### Computed minimum direct gap, mean nearest-neighbour distance and surface energy for films that contain silicon

Here we have 11 films that contain silicon, and for each one the table lists the minimum direct gap, mean nearest-neighbour distance and surface energy, all calculated with r2SCAN in the unnamed code.

| crystal | crystal structure | film | minimum direct gap (eV) | mean nearest-neighbour distance (Å) | surface energy (J/m²) |
|---|---|---|---|---|---|
| SiO2(001) | P4_12_12 | 15.8 Å | 4.522 | 1.595 | 2.21 |
| CdSiN2(010) | Pna2_1 | 13.3 Å | 2.143 | 1.845 | 1.92 |
| Li2SiO3(110) | Cmc2_1 | 9.2 Å | 5.254 | 1.685 | 1.69 |
| ZnSiO3(11-20) | R-3 | 4.8 Å | 3.423 | 1.758 | 1.30 |
| Zn2SiO4(010) | Pbam | 14.0 Å | 2.597 | 1.834 | 1.14 |
| MgSiN2(11-20) | P3m1 | 9.3 Å | 2.161 | 1.760 | 0.97 |
| Si3As3N(0001) | P6_3/m | 7.7 Å | 0.883 | 2.031 | 0.47 |
| SrCu2SiS4(100) | I-42m | 9.2 Å | 1.651 | 2.280 | 0.43 |
| Cs2SiF6(110) | Fm-3m | 9.4 Å | 7.397 | 2.005 | 0.19 |
| Ag2SiSe3(100) | Cmc2_1 | 12.0 Å | 1.647 | 2.373 | 0.12 |
| Rb2SiI5Br(100) | I4mm | 15.8 Å | 0.710 | 2.864 | 0.09 |

If we look down the minimum direct gap column, Cs2SiF6(110) has the largest minimum direct gap, 7.397 eV, while Rb2SiI5Br(100) has the smallest minimum direct gap, 0.710 eV. Most of the time, the crystal with the larger minimum direct gap is the one with the smaller mean nearest-neighbour distance. Not every pair fits. With 7.397 eV, Cs2SiF6(110) has a larger minimum direct gap than ZnSiO3(11-20) (3.423 eV), and still its mean nearest-neighbour distance of 2.005 Å is larger than that of ZnSiO3(11-20), 1.758 Å.